**A table of point defects in crystals that contain cobalt and their defect formation energy and density of states near the Fermi level**

This table collects 11 point defects in crystals that contain cobalt together with their defect formation energy and density of states near the Fermi level. The values come from calculations with r2SCAN, run in VASP.

```
crystal      crystal structure                                                                   defect  defect formation energy (eV)  DOS within 0.4 eV of the Fermi level (states/eV per atom)
Al5Co2                P6_3/mmc                                        Co interstitial, cell of 29 atoms                          0.87                                                       0.36
Co3NiSi8                 Pm-3m                                             Co vacancy, cell of 23 atoms                          2.84                                                       0.25
Al6Co3NiRu2               Pmmm                                      Ni-on-Ru antisite, cell of 24 atoms                          0.15                                                       0.39
CoNi3SiGe3                  Pm  Si-on-Ni antisite (next to 2 Co, 4 Ge, 2 Ni and 2 Si), cell of 32 atoms                          2.31                                                       0.35
TiCoSi                   P-62m                     Si vacancy (next to 3 Co and 6 Ti), cell of 26 atoms                          3.51                                                       0.60
CoNi3MoSi7                 R3m                        Mo-on-Si antisite (site 7 of 7), cell of 36 atoms                          1.27                                                       0.44
Fe3Co2                  I4/mmm                                      Fe-on-Co antisite, cell of 25 atoms                         −0.22                                                       0.36
Co5NiS8                  F-43m               Ni-on-S antisite (next to 3 Co and 1 Ni), cell of 28 atoms                          3.42                                                       0.73
CoBi                 NiAs type                                             Co vacancy, cell of 31 atoms                         −0.75                                                       0.85
CaCo2As2                I4/mmm                                             As vacancy, cell of 24 atoms                          3.24                                                       0.54
FeCo                    P2_1/m                                      Fe-on-Co antisite, cell of 32 atoms                         −0.32                                                       0.53
```

Knowing the defect formation energy of a crystal here does not tell you much about its density of states near the Fermi level. The 4 crystals that contain silicon have a mean defect formation energy of 2.48 eV. For the others, the mean is 0.91 eV. The highest defect formation energy belongs to the Si vacancy in TiCoSi (3.51 eV), and the lowest to the Co vacancy in CoBi (−0.75 eV).

All defects here are neutral, and their energies are for atoms exchanged with the pure elements.